### Films with (11-20) faces: minimum direct gap, ionisation energy and electron affinity

This table holds calculated values for 13 films with (11-20) faces. It gives their minimum direct gap, ionisation energy and electron affinity. BLYP in SIESTA was used. The geometries used here were relaxed with another method, PBEsol.

```
crystal,crystal structure,film,minimum direct gap (eV),ionisation energy (eV),electron affinity (eV)
RhF3(11-20),R-3c,4.9 Å,0.28,6.7,6.46
SnGeSiC(11-20),R3m,7.5 Å,0.30,4.1,3.93
Li2NbBiO6(11-20),R-3,10.4 Å,0.92,6.9,6.04
Al4C3(11-20),R-3m,8.3 Å,1.25,4.3,3.28
GaInAs2(11-20),P3m1,6.2 Å,1.32,4.9,4.00
GaAlAs2(11-20),R3m,12.0 Å,1.33,4.8,3.68
ScAlN2(11-20),R-3m,9.1 Å,1.36,3.3,2.37
Ga3SbAsP(11-20),P3m1,4.1 Å,1.77,4.7,3.26
ScInO3(11-20),R3c,8.1 Å,2.12,6.2,4.09
ZnTe(11-20),wurtzite,8.6 Å,2.37,5.0,2.63
MgCdSeS(11-20),P3m1,8.3 Å,2.55,6.0,3.49
LuYO3(11-20),P3m1,5.4 Å,2.69,3.4,0.91
YAlO3(11-20),–,"8 Å, O at the surface",4.17,6.2,2.01
```

Crystals with a larger electron affinity mostly have a smaller minimum direct gap. Compare ScInO3(11-20) and Al4C3(11-20). ScInO3(11-20) has a larger electron affinity, 4.09 eV against 3.28 eV. Yet its minimum direct gap is larger, 2.12 eV against 1.25 eV. The mean minimum direct gap is 2.48 eV for the crystals that contain oxygen. There are 4 of them. The mean for all other crystals is 1.39 eV.